Calculated defect formation energy and outward shift of the neighbours of point defects in crystals that contain hafnium

Below are 15 point defects in crystals that contain hafnium with their defect formation energy and outward shift of the neighbours. The values come from calculations with PBE+D3(BJ), run in the unnamed code.

| crystal | crystal structure | defect | defect formation energy (eV) | mean outward shift of neighbours (Å) |
|---|---|---|---|---|
| HfSeS | P3m1 | Se vacancy, +1.5% biaxial strain in the (0001) plane, cell of 26 atoms | 3.5 | 0.32 |
| HfTe2 | CdI2 type | Te-on-Hf antisite, cell of 27 atoms | 4.5 | 0.09 |
| ZrHf2Te3Se3 | P3m1 | Hf vacancy (site 2 of 2), cell of 35 atoms | 4.7 | 0.07 |
| Hf2Te2SeS | Cm | S vacancy (site 1 of 2), cell of 23 atoms | 4.6 | 0.05 |
| Hf3Se5S | P3m1 | Se vacancy (site 4 of 5), cell of 35 atoms | 3.8 | 0.05 |
| HfSn3S8 | Cm | S vacancy (site 8 of 8), cell of 23 atoms | 1.8 | 0.03 |
| ZrHf3Se3S5 | Cm | Se-on-S antisite (site 2 of 5), cell of 24 atoms | 0.6 | 0.02 |
| Hf2TeSe2S | Pm | Se-on-S antisite, cell of 24 atoms | 0.5 | 0.02 |
| ZrHf2Se6 | C2/m | Zr-on-Hf antisite, cell of 27 atoms | 0.0 | 0.02 |
| Hf3TiSe4S4 | P3m1 | S-on-Se antisite (site 1 of 4), cell of 48 atoms | -0.6 | -0.02 |
| HfBrN | Pmmn | N-on-Br antisite, cell of 24 atoms | 5.4 | -0.03 |
| HfNbSnS6 | P3m1 | S vacancy (site 1 of 6), cell of 35 atoms | 1.8 | -0.04 |
| HfTiTe4 | P-3m1 | Hf vacancy, cell of 23 atoms | 4.2 | -0.10 |
| Zr2Hf3Se10 | P-3m1 | Zr vacancy, cell of 44 atoms | 7.5 | -0.14 |
| HfTe5 | Cmcm | Hf vacancy, cell of 35 atoms | 1.6 | -0.15 |

The outward shift of the neighbours is largest for the Se vacancy in HfSeS (0.32 Å) and smallest for the Hf vacancy in HfTe5 (-0.15 Å). There is no clear link between the defect formation energy and the outward shift of the neighbours here. All defects are neutral. Atoms are exchanged with the pure elements.